Computed data for point defects in crystals that contain sulfur: substitution energy and maximum atomic spin moment

We calculated the substitution energy and maximum atomic spin moment of 11 point defects in crystals that contain sulfur with PBEsol in VASP 6.6.1. The table collects the results.

```
crystal,crystal structure,defect,substitution energy (eV),max. spin moment of an atom (μB)
NaLuS2,R-3m,"Bi-doped, cell of 28 atoms",4.561,0.30
Na2SO4,Fddd,"Cd-doped, cell of 28 atoms",3.844,0.36
MgCdS2,P3m1,"P-doped, cell of 36 atoms",3.318,0.23
MgZn4Se4S,R3m,"Bi-doped, cell of 30 atoms",2.231,0.31
In2SeS,–,"As-doped, sheet, cell of 32 atoms",1.877,0.20
Bi2S3,–,"Sb-doped, sheet, cell of 30 atoms",1.875,0.23
CrCuS2,R3m,"Te-doped, cell of 28 atoms",1.589,2.84
In2FeS4,spinel,"P-doped, cell of 28 atoms",1.562,3.23
NbPS4,I-4,"Mo-doped, cell of 48 atoms",1.193,0.56
Cu2ZnSnS4,I-42m,"Co-doped, cell of 32 atoms",0.841,1.69
SnSO,P2_13,"Sc-doped, cell of 24 atoms",-3.551,0.07
```

In the table, the highest substitution energy belongs to Bi-doped NaLuS2 (4.561 eV) and the lowest substitution energy to Sc-doped SnSO (-3.551 eV). The maximum atomic spin moment and the substitution energy show no clear relation in this table.

The defects considered are neutral, and the pure elements serve as the reservoirs for exchanged atoms.